**Worked example: minimum direct gap and mean nearest-neighbour distance of crystals of four elements**

In this example, 10 crystals of four elements are compared. Their minimum direct gap and mean nearest-neighbour distance were calculated with RPBE, using SIESTA. The column of mean atomic mass was not produced by the calculations. It is simply worked out from the formula.

```
crystal     structure  minimum direct gap (eV)  mean atomic mass (u)  mean nearest-neighbour distance (Å)
LaSc2BiO6         R32                     1.83                 53.38                                 2.17
Ba2TiSnO6        P4mm                     2.28                 53.72                                 2.17
ZrTiPb2O6        P4mm                     2.83                 64.95                                 2.05
Ba2ZrTiO6      P4/mmm                     2.22                 50.97                                 2.22
Zn3Be3Se5S       P3m1                     2.14                 54.17                                 2.32
LiCo2CuO4        C2/m                     0.64                 31.54                                 1.88
Zn2Hg2SeS3         Pm                     0.41                 88.39                                 2.48
Mg2C2S3O3          C2                     2.50                 21.68                                 1.58
Cs2NaLaCl6      Fm-3m                     4.55                 64.04                                 3.05
MgZn3SnO6         R3m                     0.29                 39.56                                 2.05
```

The mean nearest-neighbour distance ranges from 1.58 Å for Mg2C2S3O3 to 3.05 Å for Cs2NaLaCl6. When the crystals are compared in pairs, the one with the larger mean nearest-neighbour distance usually also has the higher mean atomic mass. The trend does not hold everywhere. Compared with ZrTiPb2O6, Ba2ZrTiO6 has a larger mean nearest-neighbour distance (2.22 Å against 2.05 Å), but its mean atomic mass is lower (50.97 u against 64.95 u).